Computed values of change in volume per atom and distance to the site's neighbours for point defects in crystals that contain antimony

My calculations with PBEsol in VASP gave the change in volume per atom and distance to the site's neighbours of the 12 point defects in crystals that contain antimony shown in the table.

| crystal | crystal structure | defect | change in volume (%) | mean distance to neighbours (Å) |
|---|---|---|---|---|
| Ga3InSb4 | P-43m | Sn-doped, cell of 32 atoms | 2.1 | 2.85 |
| AlInSbP | Cm | 25% Hg, +2.25% biaxial strain in the (11-20) plane | -1.5 | 2.63 |
| MgZrSb2 | R-3m | S-doped, cell of 28 atoms | -2.3 | 2.73 |
| LiSbS2 | C2/c | 12.5% Sn, +0.5% biaxial strain in the (100) plane | -0.4 | 2.74 |
| InAlSb2 | P3m1 | 25% Zn | -3.3 | 2.62 |
| K3SbTe4 | I-43m | P-doped, cell of 32 atoms | -1.6 | 2.43 |
| Nb3Sb | Pm-3n | Ta-doped, cell of 32 atoms | 0.0 | 3.04 |
| TiCoSb | R3m | 25% Fe, −2% biaxial strain in the (111) plane | 0.7 | 2.50 |
| ScPtSb | half-Heusler | Au-doped, cell of 24 atoms | 1.1 | 2.79 |
| TiNbSbO6 | P-1 | 4.17% N | 0.8 | 2.06 |
| Al4InSb5 | R3m | Ti-doped, cell of 30 atoms | 0.4 | 2.70 |
| Ga6Sb2AsP3 | Pm | Si-doped, cell of 24 atoms | 0.1 | 2.39 |

Of all the crystals in the table, Ta-doped Nb3Sb has the largest distance to the site's neighbours (3.04 Å) and TiNbSbO6 with 4.17% N the smallest (2.06 Å). For these crystals, knowing the distance to the site's neighbours does not tell me much about the change in volume per atom. S-doped MgZrSb2 and Ti-doped Al4InSb5 have nearly the same distance to the site's neighbours (2.73 Å and 2.70 Å), but their changes in volume per atom are clearly different, at -2.3 % and 0.4 %.